Each of the 6 point defects in crystals that contain niobium in the table has its substitution energy and maximum atomic spin moment from a calculation with HSE06, run in the unnamed code.

\begin{tabular}{lrrrr}
\hline
crystal & crystal structure & defect & substitution energy (eV) & max. spin moment of an atom (μB) \\
\hline
Nb2O5 & C2/c & Ge-doped, cell of 28 atoms & 6.6 & 0.82 \\
LiNbO3 & R3c & La-doped, cell of 40 atoms & 4.8 & 0.62 \\
Ba2LaNbO6 & C2/m & P-doped, cell of 40 atoms & 6.5 & 0.51 \\
NbN & WC type & Fe-doped, cell of 36 atoms & 2.9 & 3.34 \\
KNbO3 & Amm2 & Ru-doped, cell of 40 atoms & 7.2 & 1.58 \\
ScNbO4 & P2/c & Ca-doped, cell of 24 atoms & 4.7 & 0.48 \\
\hline
\end{tabular}

Of all entries, Ru-doped KNbO3 shows the highest substitution energy and Fe-doped NbN the lowest substitution energy. No clear connection between the maximum atomic spin moment and the substitution energy appears among these crystals.